Table of c-axis Drude plasma energy and shear modulus for crystals that contain molybdenum

For 16 crystals that contain molybdenum, the c-axis Drude plasma energy and shear modulus given here were calculated with PBEsol, using the unnamed plane-wave code.

| crystal | c-axis Drude plasma energy (eV) | shear modulus (GPa) |
|---|---|---|
| NbMoN (P3m1) | 7.001 | 97.35 |
| VMoSiC (P3m1) | 3.489 | 114.24 |
| TaWMoP3 (R3) | 6.019 | 139.71 |
| Ta2MoN3 (P-6m2) | 3.201 | 205.88 |
| MoC (WC type) | 3.961 | 259.67 |
| TaMo2 (P-3m1) | 7.948 | 106.54 |
| VMoC2 (R-3m) | 6.743 | 201.84 |
| W3Mo (P4/mmm) | 7.711 | 148.91 |
| Nb2Mo (P-3m1) | 8.120 | 56.64 |
| Ta2VMoC2 (P3m1) | 4.285 | 133.52 |
| HfMoCO (P3m1) | 0.917 | 127.32 |
| Ti2MoN3 (I4/mmm) | 5.803 | 148.02 |
| AlCu2Mo3 (P4/mmm) | 2.708 | 58.42 |
| TaWMoAs3 (R3) | 5.453 | 112.95 |
| Ru2WMo (P4/mmm) | 7.766 | 131.11 |
| TiMoGe2 (P4mm) | 2.894 | 91.40 |

The shear modulus is highest for MoC and lowest for Nb2Mo, with values of 259.67 GPa and 56.64 GPa. The c-axis Drude plasma energy does not follow the shear modulus in any clear way here. Among the 5 crystals that contain carbon, the shear modulus averages 167.32 GPa, while the others average 117.90 GPa.